## Table of ionisation energy and band gap for films with (11-20) faces

The table below lists the ionisation energy and band gap of 16 films with (11-20) faces, all calculated with HSE06 in VASP 6.6.1. Structures: relaxed earlier with PBE, then used as they were.

| crystal | crystal structure | film | ionisation energy (eV) | band gap (eV) |
|---|---|---|---|---|
| MgCdS2(11-20) | P3m1 | 4.1 Å | 7.1 | 3.928 |
| Mg2SeS(11-20) | R3m | 10.3 Å | 6.8 | 3.767 |
| ZnCdO2(11-20) | R3m | 6.9 Å | 6.7 | 2.196 |
| Cd2TeSe(11-20) | P3m1 | 4.5 Å | 6.3 | 2.948 |
| ZnCdHgSe3(11-20) | P3m1 | 6.4 Å | 6.2 | 2.071 |
| BeTe(11-20) | wurtzite | 8.0 Å | 6.1 | 3.216 |
| B2PN(11-20) | P3m1 | 5.8 Å | 5.7 | 1.666 |
| In2SbAs(11-20) | R3m | 4.5 Å | 5.3 | 1.890 |
| GaInSbAs(11-20) | P3m1 | 8.7 Å | 5.3 | 1.541 |
| Al2CS(11-20) | R3m | 8.6 Å | 5.1 | 1.333 |
| GeSnTeSe(11-20) | R3m | 10.6 Å | 5.0 | 0.889 |
| Si3Sn(11-20) | R3m | 12.2 Å, H-capped | 4.9 | 1.498 |
| CaGa2As2(11-20) | R-3m | 4.0 Å | 4.4 | 1.669 |
| MgZrN2(11-20) | R-3m | 8.0 Å | 4.4 | 1.755 |
| CaMg2BiAs(11-20) | – | 10 Å, As at the surface | 4.2 | 1.132 |
| Cs2PdC2(11-20) | P-3m1 | 11.5 Å | 2.8 | 1.628 |

As a rule, though with exceptions, the band gap is larger where the ionisation energy is higher. Compare GeSnTeSe(11-20) and Cs2PdC2(11-20): GeSnTeSe(11-20) has an ionisation energy of 5.0 eV and Cs2PdC2(11-20) one of 2.8 eV, so GeSnTeSe(11-20) has the higher ionisation energy. Its band gap is smaller, though: 0.889 eV for GeSnTeSe(11-20), 1.628 eV for Cs2PdC2(11-20). The same thing happens with GaInSbAs(11-20) and MgZrN2(11-20). With 5.3 eV, GaInSbAs(11-20) has the higher ionisation energy (against 4.4 eV for MgZrN2(11-20)), but its band gap is smaller: 1.541 eV against 1.755 eV. MgCdS2(11-20) has the largest band gap in the table at 3.928 eV, and GeSnTeSe(11-20) the smallest at 0.889 eV. Splitting the table: 3 crystals contain sulfur, and their mean band gap is 3.009 eV, against 1.854 eV for the remaining ones. The ionisation energy hardly differs between Mg2SeS(11-20) (6.8 eV) and ZnCdO2(11-20) (6.7 eV), yet the band gap does: 3.767 eV against 2.196 eV.